This table collects formation energy, bulk modulus and volume per atom for 7 crystals that contain arsenic, each calculated with PET-OMat-S in UPET.

```
crystal	structure	formation energy (eV/atom)	bulk modulus (GPa)	volume per atom (Å³)
Ta4As3P	C2	-0.6119	181.01	17.2
SrCoAgAs2	P4/nmm	-0.5492	78.73	19.4
ThAsTe	P4/nmm	-1.1710	71.27	27.6
Al3Ga3As4P2	Cm	-0.4400	67.80	22.7
AlGa3Sb2As2	P3m1	-0.2080	49.79	27.0
AlIn4Sb2As3	Cm	-0.1972	45.40	30.8
Na3As	P6_3/mmc	-0.4163	20.83	25.5
```

Of all entries, Ta4As3P has the highest bulk modulus (181.01 GPa) and Na3As the lowest (20.83 GPa). On the whole, formation energy runs against bulk modulus: where the bulk modulus is higher, the formation energy tends to be lower. Compare Ta4As3P with ThAsTe. Ta4As3P has the higher bulk modulus, 181.01 GPa against 71.27 GPa, and still its formation energy of -0.6119 eV/atom is higher than the -1.1710 eV/atom of ThAsTe.